# Calculated effective electron mass and band gap of crystals of three elements

The following table contains effective electron mass and band gap for 10 crystals of three elements. The values were calculated with CP2K 2026.2 at the PBEsol level. The crystal structures were relaxed beforehand with PBE. No calculation is required for the mean atomic mass, which is determined by the formula. Measured band gaps are usually larger than those calculated with PBEsol.

<table>
<tr><th>crystal</th><th>electron mass (mₑ)</th><th>band gap (eV)</th><th>mean atomic mass (u)</th></tr>
<tr><td>Si2GeO6 (C2)</td><td>0.54</td><td>4.45</td><td>25.0</td></tr>
<tr><td>ZrHf3O8 (Amm2)</td><td>0.90</td><td>4.34</td><td>62.9</td></tr>
<tr><td>Li8SnO6 (R-3)</td><td>0.57</td><td>3.70</td><td>18.0</td></tr>
<tr><td>LuNbO4 (P2_1)</td><td>2.12</td><td>2.68</td><td>55.3</td></tr>
<tr><td>Li8PbO6 (R-3)</td><td>0.61</td><td>2.37</td><td>23.9</td></tr>
<tr><td>Ti2N2O (Cmc2_1)</td><td>0.95</td><td>2.04</td><td>27.9</td></tr>
<tr><td>TiSiO4 (Pmn2_1)</td><td>1.12</td><td>1.57</td><td>23.3</td></tr>
<tr><td>MgNiF4 (Cmmm)</td><td>2.12</td><td>1.33</td><td>26.5</td></tr>
<tr><td>Ti5SnN8 (R-3m)</td><td>0.44</td><td>0.67</td><td>33.6</td></tr>
<tr><td>CdSnO3 (C2/m)</td><td>0.18</td><td>0.58</td><td>55.8</td></tr>
</table>

The 3 crystals that contain tin have a mean effective electron mass of 0.40 mₑ, the others one of 1.19 mₑ. No systematic connection is found between the band gap and the effective electron mass of the crystals listed.